Mean nearest-neighbour distance and density in crystals of space group Cc

This table covers 13 crystals of space group Cc. Its columns hold the mean nearest-neighbour distance and density, which we obtain from PET-OMAD-S+D3(BJ) calculations in UPET 0.3.1. We obtain the mean atomic mass from the formula alone, not from the calculations.

| crystal | mean atomic mass (u) | mean nearest-neighbour distance (Å) | density (g/cm³) |
|---|---|---|---|
| TaNb3P4 | 73 | 2.49 | 8.07 |
| Cd3Se2S | 88 | 2.53 | 5.59 |
| Zn3GaBN4 | 37 | 1.75 | 5.10 |
| BaSeS | 83 | 2.58 | 4.78 |
| AlAgSeS | 61 | 2.33 | 4.75 |
| Si3Ge3N8 | 30 | 1.76 | 4.35 |
| Mg2CdSe3 | 66 | 2.55 | 4.25 |
| AsNO | 35 | 1.77 | 3.95 |
| Ga2S3 | 47 | 2.24 | 3.87 |
| InP3O9 | 27 | 1.57 | 3.45 |
| ZnSiS3 | 38 | 2.13 | 3.27 |
| ZnP2O6 | 25 | 1.56 | 3.20 |
| Al2S3 | 30 | 2.22 | 2.48 |

The density is highest for TaNb3P4 and lowest for Al2S3: 8.07 g/cm³ against 2.48 g/cm³. The mean atomic mass and the density mostly go up together in this table.

Mg2CdSe3 and Zn3GaBN4 break the tendency. The mean atomic mass is higher for Mg2CdSe3 (66 u, against 37 u), while the density is lower for Mg2CdSe3 (4.25 g/cm³, against 5.10 g/cm³). Density divides the mean atomic mass by the volume per atom. For Mg2CdSe3 the volume is 25.9 Å³, for Zn3GaBN4 it is 12.0 Å³. This larger volume is why Mg2CdSe3 is the less dense of the two, even with its heavier atoms.